# Computed volume per atom and isotopically pure lattice thermal conductivity at 300 K of crystals with the zinc-blende structure

For 9 crystals with the zinc-blende structure, the following table gives the volume per atom and isotopically pure lattice thermal conductivity at 300 K. These values come from calculations with PET-MAD-S 1.6+D3(BJ), carried out in UPET.

```
crystal  volume per atom (Å³)  lattice thermal conductivity at 300 K, single isotopes (W/(m K))
InSb                     34.4                                                             17.00
MgTe                     33.1                                                             15.95
CdSe                     28.4                                                              9.00
InAs                     28.0                                                             25.33
InP                      25.4                                                             71.26
AlP                      20.2                                                            121.03
BeSe                     16.9                                                            266.26
BeS                      14.2                                                            193.30
SiC                      10.2                                                            560.83
```

The table suggests that the volume per atom runs against the isotopically pure lattice thermal conductivity at 300 K, so that a higher isotopically pure lattice thermal conductivity at 300 K generally goes along with a smaller volume per atom. A counterexample is provided by InSb, whose isotopically pure lattice thermal conductivity at 300 K of 17.00 W/(m K) is higher than the 9.00 W/(m K) of CdSe, while its volume per atom (34.4 Å³) is nevertheless larger than the 28.4 Å³ of CdSe. Among the crystals in the table, 3 contain indium. Their mean volume per atom is 29.3 Å³, whereas the mean for the others is 20.5 Å³.